Crystals of space group Immm: band gap and mean nearest-neighbour distance

Below are the band gap and mean nearest-neighbour distance of 6 crystals of space group Immm. All values come from r2SCAN+D3(BJ) calculations run in VASP.

| crystal | band gap (eV) | mean nearest-neighbour distance (Å) |
|---|---|---|
| Sb2Te3 | 0.0 | 3.0792 |
| BiSbS3 | 0.0 | 2.6437 |
| Br | 0.0 | 2.5977 |
| NbI2Cl2 | 1.2 | 2.5269 |
| TaI2Cl2 | 1.4 | 2.5217 |
| LiC | 3.7 | 1.7166 |

The mean nearest-neighbour distance is largest for Sb2Te3 (3.0792 Å) and smallest for LiC (1.7166 Å). Where the mean nearest-neighbour distance is larger, the band gap is mostly smaller.